These are my LDA results from Quantum ESPRESSO 7.5 for 16 crystals of three elements, listing the volume per atom and band gap of each.

| crystal | structure | volume per atom (Å³) | band gap (eV) |
|---|---|---|---|
| GaAl3N4 | P3m1 | 10.5 | 3.53 |
| ZrTiO4 | P2_1 | 10.3 | 2.58 |
| GaAlN2 | P-6m2 | 10.2 | 2.13 |
| TaAlO4 | Cmmm | 10.1 | 1.81 |
| Mg2ZnTe3 | I-4m2 | 30.5 | 1.77 |
| Al2InP3 | P3m1 | 21.5 | 1.12 |
| TiPtSi | half-Heusler | 16.2 | 0.89 |
| KInTe2 | I4/mcm | 31.4 | 0.79 |
| W2SeS3 | P3m1 | 17.7 | 0.78 |
| NiSi3P4 | I-42m | 16.9 | 0.26 |
| Co2CuS4 | spinel | 14.1 | 0.00 |
| RuSiO4 | I4_1md | 8.9 | 0.00 |
| TiTaC2 | P4/mmm | 10.3 | 0.00 |
| HfTi3B8 | P6/mmm | 8.6 | 0.00 |
| Cr3Fe3Ir2 | P-6m2 | 11.2 | 0.00 |
| ZrTeSe | P3m1 | 25.6 | 0.00 |

Of all the entries, KInTe2 comes out with the largest volume per atom (31.4 Å³), while the smallest volume per atom belongs to HfTi3B8 (8.6 Å³). For these entries the volume per atom and the band gap look unrelated, at least without a clear trend one way or the other. The mean volume per atom is 29.2 Å³ among the 3 crystals that contain tellurium, against 12.8 Å³ among those that don't.

With LDA, calculated band gaps usually come out below the measured values.